Minimum direct gap, electron affinity and ionisation energy in a set of films with (100) faces

Below are minimum direct gap, electron affinity and ionisation energy for 8 films with (100) faces. They come from calculations with PBE+D3(BJ), carried out in CP2K 2026.2. The crystal structures had been relaxed with PBEsol before these calculations.

```
crystal        crystal structure    film  minimum direct gap (eV)  electron affinity (eV)  ionisation energy (eV)
Si2GeC(100)               Pmn2_1   8.2 Å                    0.479                    4.46                    4.73
GaIn2As3(100)              I-4m2   8.4 Å                    0.862                    3.96                    4.82
Ga2InAs3(100)               Imm2   8.2 Å                    1.097                    3.85                    4.88
LaTeF(100)                P4/nmm   4.3 Å                    2.227                    3.42                    5.45
LiGaS2(100)               Pna2_1  13.1 Å                    2.433                    3.66                    6.09
Mg3Se2S(100)               I-4m2   8.3 Å                    2.890                    3.44                    6.33
K2MgCl4(100)              I4/mmm   4.9 Å                    5.018                    1.89                    6.57
SrCa2F6(100)              I4/mmm   3.9 Å                    6.034                    1.14                    7.18
```

On the whole, the minimum direct gap falls as the electron affinity rises: where the electron affinity is larger, the minimum direct gap is mostly smaller. The tendency does not hold for LiGaS2(100) and LaTeF(100). Although LiGaS2(100) has the larger electron affinity, 3.66 eV compared with 3.42 eV, its minimum direct gap of 2.433 eV is larger than the 2.227 eV of LaTeF(100). Si2GeC(100) has the largest electron affinity here, at 4.46 eV, and SrCa2F6(100) the smallest, at 1.14 eV. The mean electron affinity is 3.82 eV for the 3 crystals that contain gallium and 2.87 eV for the rest.